**Maximum shift of a host atom and defect formation energy across copper interstitials**

This table holds calculated values of maximum shift of a host atom and defect formation energy for 15 copper interstitials. The calculations used PET-MAD-S 1.6 and were run in UPET.

```
crystal     crystal structure                                                                      defect  max. shift of a host atom (Å)  defect formation energy (eV)
In2Se3                   P6_1                                           Cu interstitial, cell of 31 atoms                           0.68                         0.048
InBiS3                 P2_1/m                                           Cu interstitial, cell of 31 atoms                           0.38                         0.072
CuSi2P3                  P3m1                                           Cu interstitial, cell of 25 atoms                           1.12                         0.850
AlP                      Imm2  Cu interstitial, +0.8% biaxial strain in the (110) plane, cell of 33 atoms                           0.05                         0.982
GaInAsN                  P3m1                                           Cu interstitial, cell of 33 atoms                           0.30                         1.110
Mg2Ge            antifluorite                                           Cu interstitial, cell of 25 atoms                           0.02                         1.226
Sn                    diamond                                           Cu interstitial, cell of 33 atoms                           0.05                         1.242
WO3                   P-42_1m                                           Cu interstitial, cell of 33 atoms                           0.13                         1.305
Zn2CdSeS2               I-4m2                                           Cu interstitial, cell of 31 atoms                           0.10                         1.506
GeSn3C2                  P3m1                                           Cu interstitial, cell of 25 atoms                           0.28                         1.510
Zn2HgTe2Se               P3m1                                           Cu interstitial, cell of 25 atoms                           0.09                         1.614
Ge3C                   P6_3mc                                           Cu interstitial, cell of 33 atoms                           0.46                         1.951
GaAlN2                   P3m1   Cu interstitial, +2% biaxial strain in the (0001) plane, cell of 33 atoms                           0.12                         3.840
Si5GeC4                    Cm                                           Cu interstitial, cell of 31 atoms                           0.36                         4.093
Cu                     I4/mmm  Cu interstitial, −0.8% biaxial strain in the (001) plane, cell of 28 atoms                           0.36                         4.477
```

The maximum shift of a host atom spans from 0.02 Å for the Cu interstitial in Mg2Ge to 1.12 Å for the Cu interstitial in CuSi2P3. Knowing the maximum shift of a host atom of a crystal here says little about its defect formation energy.

All defects are treated as neutral. Their energies refer to exchange of atoms with the pure elements.